Computed Young's modulus, density and bulk modulus across crystals that contain titanium

So far, 6 crystals that contain titanium have been calculated with PET-OMat-S in UPET, and their Young's modulus, density and bulk modulus are listed in the table.

| crystal | structure | Young's modulus (GPa) | density (g/cm³) | bulk modulus (GPa) |
|---|---|---|---|---|
| Li2ZrTi | Imma | 40.9 | 3.1 | 29.59 |
| Ti2NbAl8 | Cm | 184.9 | 3.8 | 110.62 |
| MgTi2CoO6 | R3 | 190.8 | 4.3 | 164.03 |
| ZrTiCrC | P-6m2 | 147.1 | 5.8 | 118.93 |
| TiTaAlMo | F-43m | 112.0 | 8.9 | 165.04 |
| TiAgRu2 | I-4m2 | 169.0 | 9.9 | 196.38 |

As a rule, a higher bulk modulus goes along with a higher density in this table. The trend does not hold for MgTi2CoO6 and ZrTiCrC. Although MgTi2CoO6 has the higher bulk modulus (164.03 GPa against 118.93 GPa), its density is lower: 4.3 g/cm³ against 5.8 g/cm³. The highest density in the table belongs to TiAgRu2, at 9.9 g/cm³, and the lowest to Li2ZrTi, at 3.1 g/cm³.